Below are 14 crystals that contain cobalt with their bulk modulus, Debye temperature and minimum optical phonon frequency. All values are calculated, with PET-OMat-S in UPET 0.3.1.

| crystal | structure | bulk modulus (GPa) | elastic Debye temperature (K) | min. optical phonon at Γ (cm⁻¹) |
|---|---|---|---|---|
| YCoGe5 | P4/mmm | 81.57 | 250.87 | -61 |
| Fe4Co2NiPt | Amm2 | 180.95 | 317.77 | 60 |
| Li2MnCoAs2 | P-4m2 | 60.86 | 345.97 | 118 |
| Fe4Co3Pd | Cmmm | 169.46 | 346.12 | 77 |
| HfCoF6 | Fm-3m | 80.72 | 352.85 | 13 |
| Ti3Co4Rh | R-3m | 180.78 | 361.80 | 114 |
| TiAlCoPt | Pmmm | 172.66 | 362.54 | 72 |
| VCoSi2 | P4/mmm | 181.37 | 373.76 | 134 |
| CoCuRhMo | I-4m2 | 221.07 | 387.27 | 145 |
| Fe4CoPt5 | P4/mmm | 192.56 | 413.61 | 55 |
| TaCoRhIr | Pmmm | 267.43 | 436.96 | 120 |
| CoIrRu | I4mm | 246.63 | 472.26 | 139 |
| Co2Ni | Cm | 174.09 | 487.64 | 151 |
| ZnCo3N | Pm-3m | 188.66 | 520.72 | 168 |

The Debye temperature tends to grow with the minimum optical phonon frequency, with some exceptions. I note Li2MnCoAs2 and Fe4CoPt5 as one departure from the rule. The minimum optical phonon frequency of Li2MnCoAs2 (118 cm⁻¹) is higher than that of Fe4CoPt5 (55 cm⁻¹), and still its Debye temperature, 345.97 K, is lower than 413.61 K. The Debye temperature ranges from 250.87 K for YCoGe5 to 520.72 K for ZnCo3N.

The phonon frequencies in this table include imaginary ones, which I have entered as negative values. Each of them indicates that the structure is not stable in the form shown.